## Effective electron masses of crystals of two elements

I ran revPBE calculations in GPAW for 7 crystals of two elements and collected their effective electron masses in the table below. The crystal structures were relaxed beforehand with PBEsol. The mean atomic mass in the table is not a calculated result. It follows directly from the chemical formula.

```
crystal	structure	mean atomic mass (u)	electron mass (mₑ)
SiO2	C2	20	1.62
TiO2	P3_221	27	1.19
SiO2	P3_221	20	0.73
SnO2	P3_221	50	0.40
SiC	P6_3mc	20	0.35
B6O	R-3m	12	0.34
Si5Sn3	P-43m	62	0.18
```

The effective electron mass ranges from 0.18 mₑ for Si5Sn3 to 1.62 mₑ for SiO2 (C2). Effective electron mass and mean atomic mass do not appear to be related in any obvious way here.